This page gathers formation energy, mean nearest-neighbour distance, lattice parameter c and density for 8 crystals of space group I-4m2. None of these numbers are measured. They come from PBEsol+D3 calculations run in GPAW 26.7.0.

```
crystal     formation energy (eV/atom)  mean nearest-neighbour distance (Å)    c (Å)  density (g/cm³)
GaB2PN2                        -0.3971                                 1.77  13.0174            4.337
Ga3As2P                        -0.3282                                 2.41  16.7322            4.945
Ga3SbAs2                       -0.2243                                 2.49  17.3309            5.456
Zn3Te2Se                       -0.4375                                 2.52  17.4360            5.824
Mg3Te2Se                       -0.9271                                 2.66  18.3954            3.770
AlIn2Sb2P                      -0.1114                                 2.61  18.4058            5.097
AlIn2Sb2As                     -0.1183                                 2.65  18.6070            5.337
Cd3Te2Se                       -0.3950                                 2.70  18.6112            6.029
```

On the whole, a larger mean nearest-neighbour distance goes with a larger lattice parameter c in this table. Expect some exceptions. Not every pair follows this. For Mg3Te2Se the mean nearest-neighbour distance is 2.66 Å and the lattice parameter c is 18.3954 Å. For AlIn2Sb2P they are 2.61 Å and 18.4058 Å. So the larger mean nearest-neighbour distance here comes with the smaller lattice parameter c. The largest lattice parameter c in the table belongs to Cd3Te2Se (18.6112 Å). The smallest lattice parameter c belongs to GaB2PN2 (13.0174 Å).